# Crystals that contain silicon: density and volume per atom

Using MACE at the MACE-MPA-0 level, we obtain the density and volume per atom for 13 crystals that contain silicon. The table below summarizes them. Whether every crystal considered here can be made lies beyond what such calculations show. A few exist only on paper.

| crystal | structure | density (g/cm³) | volume per atom (Å³) |
|---|---|---|---|
| NiPt5Si3 | Amm2 | 14.321 | 14.41 |
| PdPtSiGe | P4mm | 10.992 | 15.19 |
| W3Si5Ge | C2 | 10.330 | 13.66 |
| PdSiAs | half-Heusler | 6.488 | 17.87 |
| TiNiSiGe | Pmn2_1 | 6.281 | 13.70 |
| SiGe2Pb | P-4m2 | 6.026 | 26.22 |
| LaMn2Si2 | I4/mmm | 5.826 | 17.38 |
| FeSi | rock salt | 5.556 | 12.54 |
| LaSi | Pnma | 5.507 | 25.18 |
| CaAl2SiPb | P3m1 | 4.503 | 24.29 |
| Mg2SiSnN4 | Pc | 4.133 | 12.63 |
| Si2Sn | P-3m1 | 3.912 | 24.75 |
| Si6GeC5 | Pmm2 | 3.521 | 11.84 |

The density spans a range from 3.521 g/cm³ for Si6GeC5 to 14.321 g/cm³ for NiPt5Si3. Knowing the volume per atom of a crystal in this table tells little about its density. The density of a crystal equals the mean atomic mass divided by the volume per atom. With the mass in u and the volume in Å³, multiplying the quotient by 1.6605 gives the density in g/cm³.